# Elastic constant C13, bulk modulus, Debye temperature and formation energy in a set of crystals of space group P-3m1

This table covers elastic constant C13, bulk modulus, Debye temperature and formation energy for 14 crystals of space group P-3m1. The numbers come from calculations. They were run in GPAW with LDA.

| crystal | C13 (GPa) | bulk modulus (GPa) | elastic Debye temperature (K) | formation energy (eV/atom) |
|---|---|---|---|---|
| TaMoC2 | 267.31 | 348.4 | 632.75 | -0.13 |
| TaNbC2 | 210.37 | 315.6 | 587.42 | -0.28 |
| HfTaC2 | 130.10 | 281.6 | 521.19 | -0.40 |
| Y2InN3 | 102.63 | 185.3 | 534.93 | -1.40 |
| Be2CuAs2 | 73.84 | 102.3 | 364.92 | 0.06 |
| Y3C2Br | 47.12 | 95.6 | 408.37 | -0.94 |
| Cd2SnS3 | 64.22 | 83.5 | 292.43 | -0.59 |
| Mg2SnS3 | 54.63 | 76.6 | 411.34 | -1.19 |
| CdPb2Se3 | 52.24 | 65.2 | 199.58 | -0.49 |
| Ba2SnS3 | 44.85 | 54.9 | 259.04 | -1.61 |
| BaMg2As2 | 29.88 | 52.5 | 325.92 | -0.97 |
| LiAuSn2 | 21.55 | 44.3 | 175.61 | -0.35 |
| BaMg2Sb2 | 25.18 | 42.7 | 256.56 | -0.81 |
| BaMg2Bi2 | 23.14 | 38.5 | 204.47 | -0.68 |

The bulk modulus tends to follow the Debye temperature. Crystals whose Debye temperature is higher mostly have a bulk modulus that is higher. Mg2SnS3 and Be2CuAs2 break this trend. Mg2SnS3 has the higher Debye temperature of the two, 411.34 K against 364.92 K. Yet its bulk modulus is lower: 76.6 GPa against 102.3 GPa. BaMg2As2 and CdPb2Se3 likewise go against the tendency. The Debye temperature of BaMg2As2 is 325.92 K, and that of CdPb2Se3 is 199.58 K. The higher Debye temperature belongs to BaMg2As2. Even so, BaMg2As2 has the lower bulk modulus. Its value is 52.5 GPa, compared with 65.2 GPa for CdPb2Se3. Here the Debye temperature drops steadily: BaMg2As2 325.92 K, BaMg2Sb2 256.56 K, BaMg2Bi2 204.47 K. The only change is one element, going down its group.